# Calculated band gap, surface energy and mean nearest-neighbour distance of films with (11-20) faces

The table lists 19 films with (11-20) faces. For each, it gives the band gap, surface energy and mean nearest-neighbour distance. The values were calculated with PBEsol in Quantum ESPRESSO 7.5.

\begin{tabular}{lrrrrr}
\hline
crystal & crystal structure & film & band gap (eV) & surface energy (J/m²) & mean nearest-neighbour distance (Å) \\
\hline
HgCdTe2(11-20) & P3m1 & 4.6 Å & 1.90 & 0.17 & 2.7364 \\
HfMoN2(11-20) & P-6m2 & 5.4 Å & 0.00 & 1.16 & 2.0898 \\
Ga2AsP(11-20) & R3m & 7.8 Å & 1.02 & 0.75 & 2.3605 \\
ZnTe(11-20) & P6\_422 & 7.8 Å & 0.58 & 0.59 & 2.5931 \\
TiW2(11-20) & CdI2 type & 11.1 Å & 0.00 & 2.92 & 2.6485 \\
TaNbN2(11-20) & P-6m2 & 7.3 Å & 0.00 & 3.33 & 2.1277 \\
Zr2CS(11-20) & P6\_3/mmc & 8.5 Å & 0.00 & 2.47 & 2.3166 \\
CdPbSeS(11-20) & R3m & 6.1 Å & 2.00 & 0.38 & 2.5999 \\
GaInSbN(11-20) & R3m & 5.8 Å & 0.00 & 0.49 & 2.1336 \\
CdPb3S4(11-20) & R-3m & 10.2 Å & 0.57 & 0.45 & 2.6576 \\
Hf2AgN3(11-20) & R-3m & 4.9 Å & 0.24 & 2.23 & 2.0600 \\
MoB2(11-20) & P6/mmm & 10.6 Å & 0.00 & 2.52 & 1.9385 \\
ZnHgSe2(11-20) & P3m1 & 6.2 Å & 1.50 & 0.23 & 2.4510 \\
Al2NiAg(11-20) & R-3m & 4.2 Å & 0.00 & 1.54 & 2.5098 \\
CdGeO3(11-20) & R-3c & 5.3 Å & 1.28 & 0.70 & 1.9205 \\
Y2ScInN4(11-20) & R3m & 6.7 Å & 1.12 & 2.03 & 2.1572 \\
TiCuO2(11-20) & R-3m & 5.8 Å & 0.00 & 1.22 & 1.8799 \\
NiS(11-20) & R3m & 18.8 Å & 0.00 & 0.81 & 2.1981 \\
Ba2TlPCl2(11-20) & P-6m2 & 8.9 Å & 0.50 & 0.39 & 2.9946 \\
\hline
\end{tabular}

- Surface energy and band gap tended to move in opposite directions. A higher surface energy usually came with a smaller band gap.
- Compare Y2ScInN4(11-20) with GaInSbN(11-20). The surface energy of Y2ScInN4(11-20) was 2.03 J/m², that of GaInSbN(11-20) was 0.49 J/m². The band gap came to 1.12 eV and 0.00 eV. So the band gap of Y2ScInN4(11-20) was larger, against the tendency.
- Among the crystals that contain cadmium, 4 in all, the surface energy averaged 0.42 J/m². The remaining crystals averaged 1.51 J/m².